Here we collect 7 crystals that contain gallium and their mean nearest-neighbour distance, formation energy and band gap. Every value was calculated with PBE+D3, using GPAW.

```json
[
  {"crystal": "GaInS3", "structure": "R32", "mean nearest-neighbour distance (Å)": 2.49, "formation energy (eV/atom)": -0.634, "band gap (eV)": 0.3},
  {"crystal": "GaCuI4", "structure": "P2/m", "mean nearest-neighbour distance (Å)": 2.82, "formation energy (eV/atom)": -0.511, "band gap (eV)": 0.0},
  {"crystal": "AlGa2As3", "structure": "P3m1", "mean nearest-neighbour distance (Å)": 2.47, "formation energy (eV/atom)": -0.395, "band gap (eV)": 0.7},
  {"crystal": "Li2GaPb", "structure": "P4/mmm", "mean nearest-neighbour distance (Å)": 2.89, "formation energy (eV/atom)": -0.288, "band gap (eV)": 0.0},
  {"crystal": "GaInAs2", "structure": "P-4m2", "mean nearest-neighbour distance (Å)": 2.54, "formation energy (eV/atom)": -0.288, "band gap (eV)": 0.0},
  {"crystal": "AlGaSbAs", "structure": "P3m1", "mean nearest-neighbour distance (Å)": 2.53, "formation energy (eV/atom)": -0.228, "band gap (eV)": 0.0},
  {"crystal": "Ga4Bi2SbP", "structure": "I-42m", "mean nearest-neighbour distance (Å)": 2.54, "formation energy (eV/atom)": -0.112, "band gap (eV)": 0.0}
]
```

The mean nearest-neighbour distance ranges from 2.47 Å for AlGa2As3 up to 2.89 Å for Li2GaPb. There is a rough trend that the band gap is smaller where the mean nearest-neighbour distance is larger.

The band gaps from PBE+D3 typically fall short of the measured ones.